# Calculated mean nearest-neighbour distance, density of states at the Fermi level and formation energy of crystals that contain gallium

In what follows, 11 crystals that contain gallium are compared by their mean nearest-neighbour distance, density of states at the Fermi level and formation energy, all calculated with PBEsol in GPAW.

| crystal | structure | mean nearest-neighbour distance (Å) | DOS at the Fermi level (states/eV per atom) | formation energy (eV/atom) |
|---|---|---|---|---|
| YGa2 | P6/mmm | 2.662 | 0.4 | −0.6972 |
| GaAs | NiAs type | 2.669 | 0.4 | −0.0303 |
| Ga2SbAs | R3m | 2.513 | 0.0 | −0.1911 |
| GaPt3 | Cu3Au type | 2.753 | 0.7 | −0.4662 |
| Ga2Se3 | R-3c | 2.535 | 0.0 | −0.4394 |
| NbMnGaCo | F-43m | 2.549 | 0.1 | −0.2709 |
| Ta2GaMo | Heusler | 2.768 | 1.3 | 0.0013 |
| GaAg2 | P-62m | 2.702 | 0.3 | −0.0946 |
| GaPd2 | P-62m | 2.580 | 0.4 | −0.6238 |
| SrGa2 | P6/mmm | 2.807 | 0.4 | −0.5032 |
| CaGa2 | I4_1/amd | 2.721 | 0.5 | −0.4795 |

In general, a higher density of states at the Fermi level goes together with a larger mean nearest-neighbour distance, though not in every case. An exception appears with GaPd2 and GaAg2. Although GaPd2 has the higher density of states at the Fermi level (0.4 states/eV per atom against 0.3 states/eV per atom), its mean nearest-neighbour distance of 2.580 Å is smaller than the 2.702 Å of GaAg2.